With revPBE in VASP, we calculate the formation energy and density of 15 crystals that contain aluminium and list them below.

| crystal | formation energy (eV/atom) | density (g/cm³) |
|---|---|---|
| AlB2 (P6/mmm) | -0.040 | 3.10 |
| AlN (wurtzite) | -1.282 | 3.16 |
| VAlC2 (R3m) | 0.087 | 3.49 |
| Al2SbAs (P-4m2) | -0.307 | 3.82 |
| ScAlN2 (C2/m) | -1.303 | 4.05 |
| AlBAsN (R3m) | -0.485 | 4.11 |
| AlGaSbAs (P3m1) | -0.243 | 4.42 |
| YSc2AlN4 (I4/mmm) | -1.376 | 4.55 |
| TiNbAl4Cu2 (P-4m2) | -0.200 | 5.03 |
| TiNbAl4CuRu (P-4m2) | -0.303 | 5.54 |
| TiNbAl4Ru2 (P-4m2) | -0.439 | 6.13 |
| TiAlWC (P-6m2) | -0.460 | 8.22 |
| ZrAlWC (P-6m2) | -0.373 | 8.55 |
| HfAlWC (P-6m2) | -0.389 | 11.14 |
| AlPt (CsCl type) | -0.927 | 12.35 |

- Of all entries, AlPt shows the highest density (12.35 g/cm³), while AlB2 shows the lowest density (3.10 g/cm³).
- Here the density gives no clear guide to the formation energy.
- With a density of 3.10 g/cm³ for AlB2 and 3.16 g/cm³ for AlN, the two are close. Their formation energy is not: -0.040 eV/atom and -1.282 eV/atom.